For 11 point defects in crystals that contain indium, the table gives the maximum gap near the Fermi level and substitution energy as calculated with PBE in CP2K 2026.2.

| crystal | crystal structure | defect | max. gap near the Fermi level (eV) | substitution energy (eV) |
|---|---|---|---|---|
| AlInCu2O4 | P-3m1 | Si-doped, cell of 32 atoms | 0.4 | 2.988 |
| Sc3InN4 | Pmmm | Al-doped, cell of 32 atoms | 0.7 | -2.680 |
| ScGaInN3 | P3m1 | Zn-doped, cell of 24 atoms | 1.1 | 2.062 |
| Sc4In3N7 | C2/m | S-doped, cell of 28 atoms | 1.3 | 0.954 |
| Al3InN4 | P3m1 | Cd-doped, cell of 32 atoms | 1.3 | 1.702 |
| AlInHgSe2S2 | C2 | Sb-doped, cell of 35 atoms | 1.4 | 1.551 |
| AlInP2 | P-4m2 | Ga-doped, cell of 32 atoms | 1.4 | 0.451 |
| Al2GaInN4 | P3m1 | Mg-doped, cell of 32 atoms | 1.5 | -0.785 |
| ScZnInO4 | Imma | Ga-doped, cell of 28 atoms | 2.0 | 4.285 |
| AlGa2InO6 | R3 | Mg-doped, cell of 40 atoms | 2.4 | 3.058 |
| Al2GaInO6 | R3 | Mg-doped, cell of 40 atoms | 3.2 | -0.548 |

The substitution energy ranges from -2.680 eV for Al-doped Sc3InN4 to 4.285 eV for Ga-doped ScZnInO4. The data show no clear connection between the maximum gap near the Fermi level and the substitution energy. The mean substitution energy is 2.446 eV for the 4 crystals that contain oxygen and 0.465 eV for the others.